Calculations with PET-OMat-S in UPET gave the shear modulus, elastic constant C13 and mean nearest-neighbour distance of 13 crystals of space group R3m that contain oxygen, which are listed in the table.

| crystal | shear modulus (GPa) | C13 (GPa) | mean nearest-neighbour distance (Å) |
|---|---|---|---|
| Sr3VMnO8 | 30.9 | 56.92 | 1.90 |
| Li2MnCo3O8 | 57.5 | 57.33 | 1.90 |
| Li2V3MnO8 | 33.5 | 62.25 | 1.97 |
| ZnCdO2 | 28.2 | 76.73 | 2.05 |
| MgCdCu2O4 | 24.7 | 77.25 | 2.00 |
| CaFe4HgO8 | 50.3 | 82.79 | 2.02 |
| CaMgFe4O8 | 68.1 | 85.00 | 2.01 |
| CaCdFe4O8 | 48.1 | 94.02 | 2.02 |
| LuCoNiO4 | 49.6 | 107.68 | 1.98 |
| LuFeNiO4 | 54.0 | 107.83 | 2.01 |
| LuFeCoO4 | 56.9 | 111.41 | 2.02 |
| AlInCdO4 | 43.3 | 114.03 | 2.02 |
| Cr3PO7 | 33.5 | 119.61 | 1.75 |

No clear relation between the elastic constant C13 and the shear modulus appeared in this table. For the 3 entries that contain manganese, the mean elastic constant C13 came to 58.83 GPa. For the others it came to 97.64 GPa. The elastic constant C13 was highest for Cr3PO7, with 119.61 GPa, and lowest for Sr3VMnO8, with 56.92 GPa.